## The maximum atomic spin moment and gap between filled and empty levels of point defects in crystals that contain iodine

What follows is a table of 8 point defects in crystals that contain iodine. The maximum atomic spin moment and gap between filled and empty levels given for each were calculated in VASP with HSEsol. The crystal structures had been relaxed beforehand with another method, PBE.

```
crystal     crystal structure                                                                defect  max. spin moment of an atom (μB)  gap between filled and empty levels (eV)
BaI2                    P-62m                             I vacancy (4-fold site), cell of 26 atoms                             0.022                                     0.584
LiIO3                    P6_3                                      F interstitial, cell of 31 atoms                             0.121                                     0.000
Li4PbSe2I2             P4/mmm                      Pb-on-I antisite (4-fold site), cell of 36 atoms                             0.220                                     0.000
CsI3                     Pnma                                                              4.17% Te                             0.248                                     1.060
Zn2PI                       –                                      S-doped, sheet, cell of 36 atoms                             0.281                                     1.037
LiI                 NiAs type                                            Se-doped, cell of 48 atoms                             0.399                                     0.574
SrI2                     Pnma                                            Te-doped, cell of 24 atoms                             0.461                                     1.457
Na3ICl2                 P-3m1  Se-doped, +2.4% biaxial strain in the (0001) plane, cell of 24 atoms                             0.497                                     0.000
```

If one sorts the table by maximum atomic spin moment, the gap between filled and empty levels shows no clear pattern along the list. The maximum atomic spin moment spans a range from 0.022 μB for the I vacancy in BaI2 up to 0.497 μB for Se-doped Na3ICl2.